## Table of maximum atomic spin moment and maximum gap near the Fermi level for point defects in crystals that contain fluorine

I used GPAW 26.7.0 with LDA to calculate the maximum atomic spin moment and maximum gap near the Fermi level for 6 point defects in crystals that contain fluorine. The table gives the values I obtained. All structures were taken from an earlier relaxation with PBEsol.

\begin{tabular}{lrrrr}
\hline
crystal & crystal structure & defect & max. spin moment of an atom (μB) & max. gap near the Fermi level (eV) \\
\hline
NaF & rock salt & H interstitial, cell of 33 atoms & 0.23 & 2.76 \\
CaHF & half-Heusler & Y-doped, cell of 24 atoms & 0.22 & 3.91 \\
InF3 & R-3c & Mg-doped, −1.5\% biaxial strain in the (0001) plane, cell of 32 atoms & 0.11 & 4.04 \\
KLuF4 & R-3m & K-on-Lu antisite, cell of 24 atoms & 0.22 & 6.93 \\
MgF2 & rutile & S-doped, cell of 24 atoms & 0.46 & 3.48 \\
LiF & rock salt & Li vacancy, cell of 53 atoms & 0.06 & 8.87 \\
\hline
\end{tabular}

- At the top of the range for maximum gap near the Fermi level is the Li vacancy in LiF with 8.87 eV, and at the bottom is the H interstitial in NaF with 2.76 eV.
- There is a rough trend in the table. The crystals with a larger maximum atomic spin moment usually have a smaller maximum gap near the Fermi level.
- An example that breaks the pattern is the K-on-Lu antisite in KLuF4 compared with Mg-doped InF3. Its maximum atomic spin moment (0.22 μB) is larger than that of Mg-doped InF3 (0.11 μB), and still its maximum gap near the Fermi level (6.93 eV) is larger than the 4.04 eV of Mg-doped InF3.